I calculated the lattice parameter c and volume per atom of 9 crystals of space group Imm2 that contain germanium with HSE06 in the unnamed plane-wave code, and the results are in the table below. I added the mean atomic mass for comparison. It comes from the formula, not from the calculations.

```
crystal	mean atomic mass (u)	c (Å)	volume per atom (Å³)
Ge5C	62.5	5.3242	18.67
Ge5Sn	80.3	5.8403	24.80
W4Si3Ge5	98.6	8.0255	14.34
Zr3Mn3Ir3SiGe2	99.0	6.1620	14.61
Cu2GeSe3	72.8	5.6242	21.86
SiGe5	65.2	5.6394	22.42
Ag2GeTeS2	80.0	6.1467	25.56
Zr3Mn3Ir3Si2Ge	95.3	6.1367	14.43
W4Si7Ge	83.7	7.8427	13.56
```

W4Si3Ge5 has the largest lattice parameter c in the table, 8.0255 Å, and Ge5C the smallest, 5.3242 Å. Crystals with a higher mean atomic mass mostly have a larger lattice parameter c as well. Compare Ge5Sn and Ag2GeTeS2: the mean atomic mass is higher for Ge5Sn (80.3 u, against 80.0 u), but the lattice parameter c is smaller (5.8403 Å, against 6.1467 Å). The 5 crystals that contain silicon have a mean lattice parameter c of 6.7613 Å, the others one of 5.7339 Å. Compare W4Si3Ge5 and Zr3Mn3Ir3SiGe2. Their mean atomic masses are 98.6 u and 99.0 u, nearly equal, but their lattice parameters c are 8.0255 Å and 6.1620 Å.